# Computed volumes per atom, crystals of space group Pmm2

Calculations with PBE in VASP gave the volumes per atom shown below for 19 crystals of space group Pmm2. No calculation is needed for the mean atomic mass, which follows from the formula.

| crystal | mean atomic mass (u) | volume per atom (Å³) |
|---|---|---|
| Si3C4 | 18.90 | 15.4 |
| Na16H | 21.70 | 35.6 |
| Be2S3 | 22.84 | 20.2 |
| MoH3 | 24.74 | 6.1 |
| Mg2BeS3 | 25.63 | 23.7 |
| P | 30.97 | 14.7 |
| Na3PdB | 37.24 | 23.7 |
| SrMg3 | 40.13 | 30.5 |
| Al3S4I | 42.01 | 31.5 |
| ZrSn3O8 | 47.95 | 11.9 |
| Zr2S5 | 48.96 | 29.7 |
| WC3 | 54.97 | 10.1 |
| HfSn3O8 | 55.22 | 11.8 |
| InB3As4 | 55.87 | 17.0 |
| Al3InAs4 | 61.93 | 24.9 |
| Al3InSb4 | 85.35 | 31.6 |
| CdSe4 | 85.66 | 36.9 |
| TlHg3S2 | 145.04 | 34.2 |
| YRe3 | 161.88 | 17.4 |

The volume per atom is largest for CdSe4, at 36.9 Å³, and smallest for MoH3, at 6.1 Å³. Sorting by mean atomic mass gives no clear ordering of the volume per atom.

Volumes from PBE are usually slightly larger than measured ones. Densities are correspondingly slightly too low.